### Band gap and mean nearest-neighbour distance in a set of crystals of space group Fmm2 that contain germanium

Here are 9 crystals of space group Fmm2 that contain germanium. The columns show band gap and mean nearest-neighbour distance. These are calculated values. The method is HSE06, and the program is the unnamed code. One column is not computed: the mean atomic mass. It is taken from the formula.

```
crystal,mean atomic mass (u),band gap (eV),mean nearest-neighbour distance (Å)
Ag2HgGeSe2S2,88.9,0.82,2.400
ZnAg2GeSe2S2,72.0,1.06,2.372
Ge2Se3S,69.0,0.00,2.429
SrCuGe3,73.8,0.00,2.653
SiGe4Sn3C8,48.2,2.20,1.991
Si3Ge4SnC8,36.8,2.37,1.939
CdAg2GeSe2S2,77.9,1.14,2.395
BaCuGe3,83.8,0.00,2.718
MgAg2GeSe2S2,66.8,1.43,2.382
```

Among these crystals, BaCuGe3 has the largest mean nearest-neighbour distance. Si3Ge4SnC8 has the smallest one. There is an inverse trend here. Where the band gap is larger, the mean nearest-neighbour distance is mostly smaller. An exception is CdAg2GeSe2S2 compared with ZnAg2GeSe2S2. Its band gap is larger: 1.14 eV versus 1.06 eV. Its mean nearest-neighbour distance is larger: 2.395 Å versus 2.372 Å.